Here we look at 8 crystals of space group P-4m2 that contain sulfur. For each of them the table gives the density and band gap, calculated with rev-vdW-DF2 in VASP.

```
crystal  density (g/cm³)  band gap (eV)
Ca2SO                3.1           2.34
Mg2TeS               3.1           1.65
Ge2SO                4.4           0.15
Cd6SeS5              4.8           0.78
Zn2TeS               5.0           0.84
Cd2TeS               5.3           0.36
Hg6SeS5              7.4           0.00
Pb2SO                8.4           0.17
```

There is a tendency in the table for the band gap to be smaller where the density is higher. An exception is Zn2TeS. Its density (5.0 g/cm³) is higher than that of Ge2SO (4.4 g/cm³), while its band gap (0.84 eV) is larger than that of Ge2SO (0.15 eV).